Below are the band gap and longitudinal speed of sound of 9 crystals that contain magnesium, obtained from SG4 calculations in VASP 6.6.1.

| crystal | structure | band gap (eV) | longitudinal speed of sound (km/s) |
|---|---|---|---|
| MgAl2O4 | spinel | 5.20 | 9.523 |
| Mg2Al3GaO8 | R-3m | 4.41 | 8.841 |
| Ca2MgO3 | P-3m1 | 3.91 | 8.151 |
| MgAlGaO4 | Imma | 3.90 | 8.265 |
| Mg2AlGa3O8 | R-3m | 3.48 | 7.754 |
| MgGa2O4 | spinel | 3.27 | 7.337 |
| MgGeN2 | I-42d | 2.58 | 7.679 |
| MgBe7C4 | P-43m | 0.77 | 12.344 |
| Mg2C | antifluorite | 0.59 | 9.063 |

Between the band gap and the longitudinal speed of sound of these crystals there is no clear connection. Of the crystals listed, 6 contain oxygen. Their longitudinal speed of sound averages 8.312 km/s, that of the others 9.695 km/s.